Table of elastic constant C12, longitudinal speed of sound and elastic constant C11 for crystals of three elements

This table summarises the elastic constant C12, longitudinal speed of sound and elastic constant C11 of 18 crystals of three elements. Each value comes from a CHGNet 0.3.0 calculation run in the chgnet package.

```json
[
  {"crystal": "MoTeO6", "structure": "P4/mmm", "C12 (GPa)": 186.67, "longitudinal speed of sound (km/s)": 7.9, "C11 (GPa)": 292},
  {"crystal": "Fe3TeO6", "structure": "R3", "C12 (GPa)": 129.36, "longitudinal speed of sound (km/s)": 5.1, "C11 (GPa)": 175},
  {"crystal": "PbZrO3", "structure": "cubic perovskite", "C12 (GPa)": 127.36, "longitudinal speed of sound (km/s)": 5.5, "C11 (GPa)": 268},
  {"crystal": "HfNiO3", "structure": "R-3", "C12 (GPa)": 124.18, "longitudinal speed of sound (km/s)": 5.0, "C11 (GPa)": 238},
  {"crystal": "AlFeO3", "structure": "R3c", "C12 (GPa)": 120.05, "longitudinal speed of sound (km/s)": 7.5, "C11 (GPa)": 268},
  {"crystal": "ScInO3", "structure": "R3c", "C12 (GPa)": 119.09, "longitudinal speed of sound (km/s)": 6.2, "C11 (GPa)": 229},
  {"crystal": "BaMoO3", "structure": "cubic perovskite", "C12 (GPa)": 108.54, "longitudinal speed of sound (km/s)": 4.7, "C11 (GPa)": 132},
  {"crystal": "MgTaO3", "structure": "cubic perovskite", "C12 (GPa)": 105.13, "longitudinal speed of sound (km/s)": 6.2, "C11 (GPa)": 342},
  {"crystal": "HfSO", "structure": "P2_13", "C12 (GPa)": 92.66, "longitudinal speed of sound (km/s)": 3.9, "C11 (GPa)": 112},
  {"crystal": "CrWO6", "structure": "Fm-3m", "C12 (GPa)": 87.89, "longitudinal speed of sound (km/s)": 7.1, "C11 (GPa)": 363},
  {"crystal": "FeSbO3", "structure": "R3c", "C12 (GPa)": 78.68, "longitudinal speed of sound (km/s)": 4.1, "C11 (GPa)": 123},
  {"crystal": "KSbO3", "structure": "R-3", "C12 (GPa)": 61.15, "longitudinal speed of sound (km/s)": 5.0, "C11 (GPa)": 129},
  {"crystal": "ZnSnP2", "structure": "I-42d", "C12 (GPa)": 54.21, "longitudinal speed of sound (km/s)": 4.2, "C11 (GPa)": 75},
  {"crystal": "ZnSiP2", "structure": "I-42d", "C12 (GPa)": 50.42, "longitudinal speed of sound (km/s)": 4.7, "C11 (GPa)": 68},
  {"crystal": "Pb3Te2Se", "structure": "P-3m1", "C12 (GPa)": 29.52, "longitudinal speed of sound (km/s)": 2.1, "C11 (GPa)": 35},
  {"crystal": "K2NiF6", "structure": "Fm-3m", "C12 (GPa)": 16.21, "longitudinal speed of sound (km/s)": 3.5, "C11 (GPa)": 37},
  {"crystal": "Cs2NiF6", "structure": "Fm-3m", "C12 (GPa)": 14.82, "longitudinal speed of sound (km/s)": 2.3, "C11 (GPa)": 19},
  {"crystal": "FeSbO4", "structure": "I4_1md", "C12 (GPa)": 14.61, "longitudinal speed of sound (km/s)": 6.0, "C11 (GPa)": 258}
]
```

There is a broad tendency for a higher elastic constant C11 to go with a higher longitudinal speed of sound. Compare PbZrO3 with ScInO3: the former has the higher elastic constant C11, at 268 GPa against 229 GPa, but its longitudinal speed of sound of 5.5 km/s is lower than the 6.2 km/s of ScInO3.

The mean elastic constant C11 is 225 GPa among the 13 crystals that contain oxygen and 47 GPa among the rest. The highest elastic constant C11 in the table belongs to CrWO6, at 363 GPa, and the lowest to Cs2NiF6, at 19 GPa.